### Maximum atomic spin moment and density of states near the Fermi level of films that contain phosphorus

We calculated the maximum atomic spin moment and density of states near the Fermi level of 7 films that contain phosphorus with r2SCAN, using VASP. The results are summarized in the table. All geometries had been relaxed with PBE prior to the calculations reported here.

| crystal | crystal structure | film | max. spin moment of an atom (μB) | DOS within 0.2 eV of the Fermi level (states/eV per atom) |
|---|---|---|---|---|
| CrP(001) | Pnma | 11.9 Å | 2.52 | 0.51 |
| MnP(001) | Pnma | 5.8 Å | 3.22 | 0.55 |
| CaFe2SbP(101) | – | 7 Å, Sb at the surface | 2.67 | 0.61 |
| Cr2AsP(010) | – | 7 Å, P at the surface | 3.33 | 0.38 |
| Co2Ir4P3(111) | – | 10 Å, Co at the surface | 1.66 | 0.58 |
| NbMnP(010) | Pnma | 5.4 Å | 3.49 | 0.72 |
| CaFe2AsP(101) | – | 7 Å, As at the surface | 2.48 | 0.62 |

In this table, the density of states near the Fermi level and the maximum atomic spin moment show no clear relation to each other. At 3.49 μB, the maximum atomic spin moment of NbMnP(010) is the largest in the set. At the other end is Co2Ir4P3(111), with 1.66 μB.